The following values of the band gaps refer to 7 crystals that contain sulfur and were obtained from r2SCAN+D3(BJ)-ATM calculations performed with the unnamed plane-wave code. The crystal structures had been relaxed with r2SCAN+D3(BJ) before these calculations were performed. The mean atomic mass is included for reference. It is derived from the composition, not calculated.

```
crystal             band gap (eV)  mean atomic mass (u)
Zr2Hf3Se7S3 (P3m1)            0.6                  91.1
WMo3Se6S2 (Cm)                1.0                  84.1
NbIr2BiS8 (Pmn2_1)            0.1                  78.6
WMo3Se4S4 (Cm)                1.0                  76.3
Zr2Hf3SeS9 (Cm)               1.1                  72.4
Ga8Se5S3 (P3m1)               1.6                  65.6
H2C7S6 (P-1)                  1.2                  18.6
```

The mean atomic mass and the band gap tend to move in opposite directions: where the mean atomic mass is higher, the band gap is mostly smaller. Zr2Hf3Se7S3 and NbIr2BiS8 illustrate that the relation is not strict: Zr2Hf3Se7S3 has the higher mean atomic mass of the two (91.1 u against 78.6 u), yet the larger band gap (0.6 eV against 0.1 eV). The band gap ranges from 0.1 eV for NbIr2BiS8 to 1.6 eV for Ga8Se5S3.